None of the values in this table are measured. The gap between filled and empty levels and maximum atomic spin moment of these 13 point defects in crystals that contain oxygen come from r2SCAN+rVV10 calculations carried out in the unnamed code. Keep in mind that the structures were not relaxed with the same method: the relaxation was done with r2SCAN.

| crystal | crystal structure | defect | gap between filled and empty levels (eV) | max. spin moment of an atom (μB) |
|---|---|---|---|---|
| Sr2CrClO4 | Pbcm | O vacancy (site 2 of 2), cell of 31 atoms | 0.2 | 1.865 |
| LiLa2FeO6 | R-3 | Li interstitial, cell of 41 atoms | 0.0 | 2.413 |
| NiSbO3 | R3 | Sb-on-Ni antisite (site 1 of 2), cell of 40 atoms | 0.0 | 1.578 |
| CuPb2TeO6 | I4/m | F-doped, cell of 50 atoms | 0.0 | 0.654 |
| LiCr3O8 | Pnnm | Be-doped, cell of 48 atoms | 0.0 | 2.290 |
| Na2SO4 | Fddd | F-doped, cell of 28 atoms | 1.7 | 0.137 |
| Ba2LaRuO6 | P-1 | Co-doped, cell of 40 atoms | 0.2 | 1.805 |
| Ba3SrMo4O16 | P1 | F-doped, cell of 48 atoms | 0.9 | 0.404 |
| SrSnO3 | Imma | V-doped, cell of 30 atoms | 0.8 | 0.856 |
| BaNi2As2O8 | R-3 | Al-doped, cell of 52 atoms | 0.0 | 1.621 |
| Ge2SnO6 | C2/c | Bi-doped, cell of 36 atoms | 0.3 | 0.185 |
| Y2Si2O7 | P2_1/m | Bi-doped, cell of 44 atoms | 1.0 | 0.240 |
| ZnWO4 | P2/c | P-doped, cell of 24 atoms | 1.2 | 0.316 |

As a rule, the crystals with a larger maximum atomic spin moment have a smaller gap between filled and empty levels, though the rule is not strict. The tendency does not hold everywhere. Take the O vacancy in Sr2CrClO4 and F-doped CuPb2TeO6: the O vacancy in Sr2CrClO4 has the larger maximum atomic spin moment, 1.865 μB against 0.654 μB, but its gap between filled and empty levels of 0.2 eV is larger than the 0.0 eV of F-doped CuPb2TeO6. Co-doped Ba2LaRuO6 and the Sb-on-Ni antisite in NiSbO3 likewise do not follow the tendency. With 1.805 μB, Co-doped Ba2LaRuO6 has the larger maximum atomic spin moment (compared with 1.578 μB for the Sb-on-Ni antisite in NiSbO3), but the gap between filled and empty levels of Co-doped Ba2LaRuO6 is larger, 0.2 eV as opposed to 0.0 eV.